# Screening crystals of space group P4/mmm that contain rhenium by Young's modulus, mean nearest-neighbour distance and elastic constant C33

Here we give the Young's modulus, mean nearest-neighbour distance and elastic constant C33 for 10 crystals of space group P4/mmm that contain rhenium. These are calculated values, obtained with PET-OMat-S in UPET.

```
crystal  Young's modulus (GPa)  mean nearest-neighbour distance (Å)  C33 (GPa)
ReTcO6                   304.0                               1.8835     569.13
Re2MoO9                  314.5                               1.8914     561.46
ReWO6                    337.2                               1.9061     597.90
Cr3Re                    318.6                               2.5368     440.46
GaCuRe2                  172.9                               2.6033     250.75
GaHgRe2                   79.5                               2.6904     104.74
Re5Mo3                   258.0                               2.6962     403.98
NiPt2Re                  213.9                               2.7218     379.49
Zn2AuRe                   85.9                               2.7250     187.02
ReW3                     356.4                               2.7438     465.18
```

In this set, a higher Young's modulus generally comes with a higher elastic constant C33, although the relation is not strict. Cr3Re goes against the trend when set beside ReTcO6. Its Young's modulus is higher, 318.6 GPa against 304.0 GPa, while its elastic constant C33 is lower, 440.46 GPa against 569.13 GPa. At the two ends of the Young's modulus range stand ReW3, at the top with 356.4 GPa, and GaHgRe2, at the bottom with 79.5 GPa.